# Computed distance to the site's neighbours, density of states near the Fermi level and change in volume per atom for point defects in crystals that contain zirconium

We used GPAW with PBEsol to calculate the distance to the site's neighbours, density of states near the Fermi level and change in volume per atom of 8 point defects in crystals that contain zirconium. The table shows the values.

| crystal | crystal structure | defect | mean distance to neighbours (Å) | DOS within 0.4 eV of the Fermi level (states/eV per atom) | change in volume (%) |
|---|---|---|---|---|---|
| ZrTiC2 | R-3m | Hf-doped, cell of 28 atoms | 2.258 | 0.17 | 1.62 |
| Zr2HfMoB8 | Pmmm | 25% Ta | 2.482 | 0.26 | -1.35 |
| ZrGa3 | I4/mmm | Ta-doped, cell of 36 atoms | 2.865 | 0.28 | -1.00 |
| ZrAl6W | C2/m | 8.33% Sn, +1% biaxial strain in the (001) plane | 2.912 | 0.28 | 1.14 |
| ZrSi | Pnma | 6.25% Al, −1.6% biaxial strain in the (001) plane | 2.716 | 0.31 | 0.49 |
| Zr2Si | I4/mcm | 25% Ta | 3.128 | 0.46 | -4.75 |
| ZrMn4Al8 | I4/mmm | 6.25% Ga | 2.835 | 0.67 | 0.02 |
| ZrV2 | cubic Laves | 12.5% Hf | 3.030 | 1.73 | -0.13 |

Of all entries, ZrV2 with 12.5% Hf has the highest density of states near the Fermi level (1.73 states/eV per atom). Hf-doped ZrTiC2 has the lowest (0.17 states/eV per atom). In general, a higher density of states near the Fermi level goes with a larger distance to the site's neighbours, with some exceptions. Compare ZrMn4Al8 with 6.25% Ga and ZrAl6W with 8.33% Sn. The density of states near the Fermi level is 0.67 states/eV per atom for ZrMn4Al8 with 6.25% Ga and 0.28 states/eV per atom for ZrAl6W with 8.33% Sn. The distance to the site's neighbours of ZrMn4Al8 with 6.25% Ga, 2.835 Å, is nevertheless smaller than that of ZrAl6W with 8.33% Sn, 2.912 Å.